# A comparison of band gap, effective electron mass and effective hole mass across crystals of four elements

Here we consider 12 crystals of four elements and report their band gap, effective electron mass and effective hole mass, which were calculated at the rev-vdW-DF2 level with CP2K 2026.2. The structures used here had previously been relaxed with PBE. The mean atomic mass is not a result of the calculations but follows directly from the chemical formula.

\begin{tabular}{lrrrr}
\hline
crystal & band gap (eV) & electron mass (mₑ) & mean atomic mass (u) & hole mass (mₑ) \\
\hline
Al2Ga2As3N (C2) & 0.314 & 0.06 & 54 & 0.110 \\
Pb4Te2SeS (Pmm2) & 0.365 & 0.14 & 149 & 0.110 \\
Al3GaAs3N (Cm) & 0.552 & 0.11 & 49 & 0.216 \\
Al12SbAsP10 (Amm2) & 0.969 & 0.30 & 35 & 0.399 \\
YSc3Al4N8 (R-3m) & 0.714 & 0.36 & 28 & 0.468 \\
Sc3Al4InN8 (R-3m) & 1.406 & 0.45 & 29 & 0.495 \\
TaInN2F2 (P-4m2) & 1.167 & 0.29 & 60 & 0.555 \\
AlGa2BN4 (Cm) & 2.643 & 0.29 & 29 & 0.628 \\
Y3ZnTlAs4 (P-43m) & 0.934 & 0.68 & 93 & 0.786 \\
TiAg2WS6 (R3) & 0.329 & 0.60 & 64 & 0.877 \\
KLiTa2O6 (R3) & 2.636 & 0.64 & 50 & 1.546 \\
Y2AlBN4 (Cm) & 1.758 & 0.35 & 34 & 1.888 \\
\hline
\end{tabular}

Crystals with a larger effective hole mass tend to have a larger effective electron mass as well. Not every pair follows this pattern. Although AlGa2BN4 has a larger effective hole mass than YSc3Al4N8, 0.628 mₑ versus 0.468 mₑ, its effective electron mass of 0.29 mₑ is smaller than that of YSc3Al4N8, which is 0.36 mₑ. The 3 crystals that contain yttrium have a mean effective hole mass of 1.047 mₑ, compared with 0.548 mₑ for the rest.